Computed transverse speed of sound, elastic constant C13 and elastic constant C33 for crystals that contain aluminium

Listed below are 11 crystals that contain aluminium with their transverse speed of sound, elastic constant C13 and elastic constant C33, each worked out in VASP with LDA.

| crystal | transverse speed of sound (km/s) | C13 (GPa) | C33 (GPa) |
|---|---|---|---|
| Al3Sb2As (I-4m2) | 2.8 | 46 | 89.90 |
| AlCuSeS (R3m) | 2.7 | 39 | 126.46 |
| Al2GaSbP2 (P3m1) | 3.2 | 39 | 151.66 |
| Al5AgWMo (P4/mmm) | 3.6 | 77 | 298.61 |
| NbAlPb2O6 (P4/mmm) | 3.6 | 126 | 320.52 |
| AlB2 (P6/mmm) | 6.7 | 6 | 426.08 |
| ScAlN2 (P4/mmm) | 6.6 | 139 | 434.32 |
| NbAlRu2 (P4/mmm) | 3.6 | 166 | 444.52 |
| ScAlInN3 (P3m1) | 4.7 | 110 | 459.09 |
| Y2Al3GaN6 (P3m1) | 4.5 | 101 | 489.10 |
| AlBN2 (R3m) | 6.6 | 105 | 701.43 |

A higher transverse speed of sound mostly goes with a higher elastic constant C33 here, although the trend is not strict. Not all crystals follow this pattern. The transverse speed of sound is higher for AlB2 (6.7 km/s) than for Y2Al3GaN6 (4.5 km/s), whereas the elastic constant C33 of AlB2 (426.08 GPa) is lower than that of Y2Al3GaN6 (489.10 GPa). The transverse speed of sound of AlB2, 6.7 km/s, is very close to that of AlBN2, 6.6 km/s. Their elastic constant C33 is not: 426.08 GPa for AlB2 and 701.43 GPa for AlBN2. The mean transverse speed of sound is 5.6 km/s among the 4 crystals that contain nitrogen, compared with 3.7 km/s among the rest. Calculations of this kind do not tell us whether all of these crystals can actually be made. Some of them exist only on paper.